### Computed gap between filled and empty levels and defect formation energy for point defects in crystals that contain zinc

Listed below are 7 point defects in crystals that contain zinc together with their gap between filled and empty levels and defect formation energy. These values were obtained from calculations with PBE performed in Quantum ESPRESSO.

| crystal | crystal structure | defect | gap between filled and empty levels (eV) | defect formation energy (eV) |
|---|---|---|---|---|
| ZnTe | wurtzite | Zn interstitial, cell of 37 atoms | 0.20 | 1.696 |
| Mg3Zn5O8 | Pm | Mg vacancy (site 3 of 3), cell of 31 atoms | 0.00 | 7.890 |
| ZnGaTlO4 | R3m | Tl-on-Ga antisite, cell of 28 atoms | 0.15 | 3.583 |
| MgZnO2 | R-3m | Mg vacancy, cell of 31 atoms | 0.00 | 7.268 |
| MgZn2O3 | Cm | Mg-on-Zn antisite (site 3 of 4), cell of 36 atoms | 1.67 | -2.423 |
| Mg6ZnCdO8 | P4/mmm | Zn-on-Mg antisite (site 2 of 3), cell of 32 atoms | 1.12 | 2.792 |
| Li6ZnO4 | P4_2/nmc | Zn-on-Li antisite (site 2 of 2), cell of 44 atoms | 0.00 | 3.545 |

Of the crystals in the table, the Mg vacancy in Mg3Zn5O8 had the highest defect formation energy, at 7.890 eV, and the Mg-on-Zn antisite in MgZn2O3 the lowest, at -2.423 eV. In most cases, a larger gap between filled and empty levels was accompanied by a lower defect formation energy. This did not hold for the Tl-on-Ga antisite in ZnGaTlO4 and the Zn-on-Li antisite in Li6ZnO4. The gap between filled and empty levels of the Tl-on-Ga antisite in ZnGaTlO4, 0.15 eV, exceeded that of the Zn-on-Li antisite in Li6ZnO4, 0.00 eV, but the defect formation energy of the Tl-on-Ga antisite in ZnGaTlO4 was higher, at 3.583 eV against 3.545 eV.

The defect energies were calculated for neutral defects, with atoms exchanged against the pure elements.